### Exercise: longitudinal speed of sound and formation energy for a set of crystals that contain phosphorus

Here 9 crystals that contain phosphorus are set out with their longitudinal speed of sound and formation energy. None of these figures is measured: each was computed with PET-OMat-S in UPET 0.3.1.

| crystal | longitudinal speed of sound (km/s) | formation energy (eV/atom) |
|---|---|---|
| Nb2AsP (Imm2) | 6.486 | -0.818 |
| SnP (rock salt) | 4.611 | 0.001 |
| Cu2PI (R-3m) | 3.669 | 0.138 |
| Al3Ga2InP6 (Cm) | 6.353 | -0.477 |
| Pd2Sb2PCl (P2_1) | 3.840 | -0.366 |
| Hf5PCN3 (Cm) | 5.550 | -1.386 |
| Al2PN (Pmc2_1) | 8.671 | -0.858 |
| Cd2Ge2Bi3P (C2) | 2.883 | 0.113 |
| Al3As2P (Cm) | 6.290 | -0.525 |

- Looking down the formation energy column, the values run from -1.386 eV/atom for Hf5PCN3 up to 0.138 eV/atom for Cu2PI.
- As a general tendency, where the formation energy is higher, the longitudinal speed of sound is lower.
- This does not hold for every pair. Although the formation energy of Nb2AsP (-0.818 eV/atom) is higher than that of Hf5PCN3 (-1.386 eV/atom), the longitudinal speed of sound of Nb2AsP is higher: 6.486 km/s against 5.550 km/s.